In the table, calculated values of the ionisation energy, band gap and electron affinity are given for 9 films that contain oxygen. The calculations were performed with Quantum ESPRESSO 7.5 at the PBE+D3(BJ) level. The crystal structures had been relaxed beforehand with PBE.

| crystal | crystal structure | film | ionisation energy (eV) | band gap (eV) | electron affinity (eV) |
|---|---|---|---|---|---|
| RbClO3(11-20) | R3m | 12.1 Å | 6.34 | 5.2 | 1.120 |
| LaLuO3(11-20) | P3m1 | 7.5 Å | 4.18 | 2.8 | 1.359 |
| LaClO(100) | P4/nmm | 6.2 Å | 5.45 | 3.8 | 1.633 |
| Al2O3(0001) | R-3c | 4.4 Å | 5.55 | 3.4 | 2.200 |
| MgO(110) | rock salt | 10.5 Å | 4.66 | 2.1 | 2.603 |
| Bi2SeO2(101) | I4/mmm | 3.7 Å | 5.13 | 1.7 | 3.437 |
| Ge2N2O(110) | – | 9 Å, N at the surface | 6.81 | 1.7 | 5.124 |
| SiGeO4(100) | P-42_1m | 6.5 Å | 8.43 | 2.9 | 5.545 |
| GeO2(100) | rutile | 11.2 Å | 8.32 | 1.8 | 6.520 |

Averaged over the 3 crystals that contain germanium, the band gap is 2.1 eV. For the remaining crystals, the average is 3.2 eV. The electron affinity and the band gap are found to change in opposite directions in most cases. Al2O3(0001) goes against this: its electron affinity is larger than that of LaLuO3(11-20) (2.200 eV against 1.359 eV), yet its band gap is larger (3.4 eV against 2.8 eV).